Table of crystals that contain hafnium with their computed Debye temperature, maximum zone-centre phonon frequency without LO shift and elastic constant C12

The table below lists 13 crystals that contain hafnium with their Debye temperature, maximum zone-centre phonon frequency without LO shift and elastic constant C12. All of these values come from PET-OMAD-S calculations run in UPET.

\begin{tabular}{lrrr}
\hline
crystal & elastic Debye temperature (K) & max. phonon at Γ, no LO shift (cm⁻¹) & C12 (GPa) \\
\hline
HfCd (P4/nmm) & 234 & 159 & 34.85 \\
HfInAu (half-Heusler) & 253 & 163 & 95.21 \\
HfCuAgHgS4 (I-4) & 184 & 368 & 64.39 \\
HfB (rock salt) & 423 & 494 & 60.34 \\
ZrHf2MoN4 (P3m1) & 506 & 512 & 131.41 \\
ZrHf4N5 (I4/m) & 510 & 554 & 149.73 \\
ZrHf3Al2C2 (P3m1) & 408 & 596 & 69.06 \\
Hf2TiNb3N6 (P3m1) & 583 & 598 & 154.78 \\
ZrHfNb2N4 (P-6m2) & 563 & 629 & 165.69 \\
Zr2HfTaN4 (P3m1) & 536 & 654 & 151.75 \\
HfTa3C4 (I4/mmm) & 495 & 662 & 120.01 \\
HfWMoC3 (P3m1) & 507 & 676 & 168.71 \\
HfVWC3 (P3m1) & 583 & 695 & 163.35 \\
\hline
\end{tabular}

If you sort by Debye temperature, the elastic constant C12 tends to climb along with it. It is a tendency, not a strict rule. Hf2TiNb3N6 and HfWMoC3 go against the trend. Hf2TiNb3N6 has the higher Debye temperature of the two (583 K versus 507 K), but its elastic constant C12 of 154.78 GPa is lower than the 168.71 GPa we get for HfWMoC3.

If you scan the elastic constant C12 column, the top value belongs to HfWMoC3 with 168.71 GPa and the bottom value to HfCd with 34.85 GPa. If we split the table, the 5 crystals that contain nitrogen average 150.67 GPa in elastic constant C12, and the others average 96.99 GPa.